The following table holds the maximum gap near the Fermi level and maximum shift of a host atom of 8 point defects in crystals that contain hafnium. Each value was obtained from a PBE calculation in VASP 6.6.1.

```
crystal     crystal structure                                             defect  max. gap near the Fermi level (eV)  max. shift of a host atom (Å)
Zr3HfO8                 I-42m                   O interstitial, cell of 25 atoms                               4.025                           0.91
Sr2ZrHfO6              P4/mbm                       Hf vacancy, cell of 39 atoms                               3.597                           0.22
Zr2HfTiO8               P-42m                       Zr vacancy, cell of 23 atoms                               3.474                           0.28
HfSi3O8                    P2          O vacancy (site 2 of 4), cell of 23 atoms                               2.976                           0.57
ZrHfTi2O8               I-4m2          O vacancy (site 2 of 2), cell of 35 atoms                               2.687                           0.21
ZrHf2TiO8                Cmm2          O vacancy (site 4 of 4), cell of 23 atoms                               2.566                           0.11
HfO2                   P2_1/c                  Hf interstitial, cell of 25 atoms                               2.294                           0.27
ZrHfTi2Se8                 Pm  Hf-on-Ti antisite (site 2 of 2), cell of 24 atoms                               0.351                           0.09
```

Crystals with a larger maximum shift of a host atom tend to have a larger maximum gap near the Fermi level as well. Compare the O vacancy in HfSi3O8 with the Hf vacancy in Sr2ZrHfO6. The maximum shift of a host atom is 0.57 Å for the O vacancy in HfSi3O8 and 0.22 Å for the Hf vacancy in Sr2ZrHfO6. The maximum gap near the Fermi level, however, is 2.976 eV for the O vacancy in HfSi3O8 and 3.597 eV for the Hf vacancy in Sr2ZrHfO6, so it is smaller for the O vacancy in HfSi3O8.

Of all crystals in the table, the O interstitial in Zr3HfO8 has the largest maximum gap near the Fermi level, at 4.025 eV. The smallest maximum gap near the Fermi level belongs to the Hf-on-Ti antisite in ZrHfTi2Se8, at 0.351 eV. Averaged over the 4 crystals that contain titanium, the maximum gap near the Fermi level is 2.269 eV. For the remaining crystals the mean is 3.223 eV.